Films that contain oxygen, minimum direct gap, ionisation energy and electron affinity

The table lists minimum direct gap, ionisation energy and electron affinity for 9 films that contain oxygen, all calculated with PBE in GPAW. Structures were relaxed beforehand with PBEsol.

| crystal | crystal structure | film | minimum direct gap (eV) | ionisation energy (eV) | electron affinity (eV) |
|---|---|---|---|---|---|
| ZnO(100) | P4_2/mnm | 11.0 Å | 1.02 | 5.64 | 4.62 |
| ZnWO4(001) | – | 7 Å, O at the surface | 2.23 | 7.59 | 5.38 |
| BaO(001) | rock salt | 8.4 Å | 2.10 | 3.08 | 1.12 |
| TiWO4(100) | Imm2 | 4.0 Å | 0.57 | 4.52 | 4.08 |
| LiInO2(001) | I4_1/amd | 4.6 Å | 1.13 | 5.28 | 4.52 |
| TiGe2O6(001) | C2 | 17.3 Å | 3.72 | 8.30 | 4.66 |
| TiSnO4(010) | Cmmm | 6.7 Å | 2.42 | 7.51 | 5.08 |
| SnO2(0001) | P3_221 | 6.3 Å | 1.51 | 7.73 | 6.28 |
| TiO2(001) | I4_1/amd | 9.6 Å | 1.86 | 6.19 | 4.69 |

In crystals whose electron affinity is larger, the ionisation energy is mostly higher. Compare ZnWO4(001) with TiGe2O6(001): ZnWO4(001) has the larger electron affinity (5.38 eV against 4.66 eV) but the lower ionisation energy (7.59 eV against 8.30 eV). For ZnO(100) and TiGe2O6(001) the electron affinity is almost equal (4.62 eV, 4.66 eV), while the ionisation energy is 5.64 eV for the first and 8.30 eV for the second.